The table below has 8 point defects in crystals that contain tantalum in it. The columns are outward shift of the neighbours, defect formation energy and maximum shift of a host atom. None of it is measured. It all comes from MACE-MPA-0 runs in MACE.

```
crystal    crystal structure                                                               defect  mean outward shift of neighbours (Å)  defect formation energy (eV)  max. shift of a host atom (Å)
TaW                     Cmmm                                   Ta-on-W antisite, cell of 32 atoms                                  0.03                         0.216                          0.028
TiTaAl4                 Amm2                           Al vacancy (site 1 of 4), cell of 35 atoms                                 -0.03                         1.492                          0.096
TaNbN2                   P-6                    Ta-on-Nb antisite (site 3 of 3), cell of 36 atoms                                 -0.02                        -0.216                          0.023
TaSiC2                  P3m1                            C vacancy (site 4 of 6), cell of 35 atoms                                  0.32                         2.639                          0.454
KTaO3                 P4/mmm  Ta vacancy, −1% biaxial strain in the (001) plane, cell of 29 atoms                                  0.10                        17.323                          0.178
TiTaSi4                 Amm2                           Si vacancy (site 3 of 4), cell of 29 atoms                                 -0.02                         1.537                          0.179
HfTaNbC3                I4mm                                  Ta-on-Hf antisite, cell of 30 atoms                                 -0.03                         0.765                          0.035
Sr2TaGaO6               I4/m                            O vacancy (4-fold site), cell of 29 atoms                                 -0.23                         5.617                          0.561
```

Put the maximum shift of a host atom next to the defect formation energy. Mostly, when one goes up, so does the other. The trend isn't perfect. Compare the C vacancy in TaSiC2 with the Ta vacancy in KTaO3. Maximum shift of a host atom: 0.454 Å and 0.178 Å. Defect formation energy: 2.639 eV and 17.323 eV. So the C vacancy in TaSiC2 has the larger maximum shift of a host atom, but its defect formation energy is lower. Here's a pair worth a look. Maximum shift of a host atom: 0.178 Å for the Ta vacancy in KTaO3, 0.179 Å for the Si vacancy in TiTaSi4. Close. Defect formation energy: 17.323 eV and 1.537 eV. Not close. The defects are neutral. Their energies are for atoms exchanged with the pure elements.